The following table holds 15 crystals that contain lead. For each of them the mean nearest-neighbour distance and density were calculated with PBEsol, and the program used was GPAW.

| crystal | structure | mean nearest-neighbour distance (Å) | density (g/cm³) |
|---|---|---|---|
| ScTaPb2O6 | Fm-3m | 2.168 | 9.188 |
| Hg2PbS3 | P-3m1 | 2.778 | 8.891 |
| Si3Sn6Pb | Cm | 2.583 | 5.527 |
| SiGe2Pb | P3m1 | 2.502 | 6.096 |
| PbTe | Cmcm | 3.232 | 8.239 |
| MgPb2SeS2 | P-3m1 | 2.829 | 6.788 |
| SnPbPCl | P2/m | 2.871 | 6.257 |
| Si2Ge3Pb | Imm2 | 2.448 | 5.507 |
| Si2Ge3Pb | I-4m2 | 2.473 | 5.478 |
| TiNbPb2O6 | Amm2 | 2.083 | 8.504 |
| AgSnPb | Fmmm | 2.971 | 10.000 |
| ZnPdPb2 | Pmm2 | 2.740 | 10.782 |
| MnPbAsP | P3m1 | 2.395 | 7.559 |
| ZnPbSbP | I2_12_12_1 | 2.506 | 6.417 |
| ZrCu2PbTe4 | Pm | 2.644 | 7.348 |

Of all the crystals in the table, PbTe has the largest mean nearest-neighbour distance, 3.232 Å, and TiNbPb2O6 the smallest, 2.083 Å. For these crystals, the density does not rise or fall in any regular way with the mean nearest-neighbour distance.